For 11 crystals of space group C2 that contain oxygen, we calculated the net spin moments per atom with PBEsol, using VASP, and the results are collected in the table below. Unlike the other columns, the mean atomic mass comes from the formula rather than from the calculations. Calculations of this kind do not show whether all of these crystals can be made, and some of them exist only on paper.

| crystal | net moment per atom (μB) | mean atomic mass (u) |
|---|---|---|
| HfV2O6 | 0.222 | 41.82 |
| RbLiMn3O6 | 0.452 | 32.11 |
| Ta2FeCuO7 | 0.415 | 53.93 |
| Ni4WMo3O16 | 0.333 | 40.10 |
| FeCuP2O7 | 0.455 | 26.67 |
| V6O7F5 | 0.611 | 28.48 |
| CsLiMn3O6 | 0.273 | 36.42 |
| LiFeAs2O7 | 0.455 | 29.51 |
| V2FeCuO7 | 0.440 | 30.30 |
| Li7Mn4RhO12 | 0.583 | 23.47 |
| Li7Mn4IrO12 | 0.582 | 27.19 |

Among these crystals, V6O7F5 has the largest net spin moment per atom at 0.611 μB, while HfV2O6 has the smallest at 0.222 μB. There is a broad tendency for the net spin moment per atom to be smaller in crystals whose mean atomic mass is higher. Compare Ta2FeCuO7 with CsLiMn3O6. The mean atomic mass is higher for Ta2FeCuO7 (53.93 u against 36.42 u), but the net spin moment per atom of Ta2FeCuO7 is larger (0.415 μB against 0.273 μB).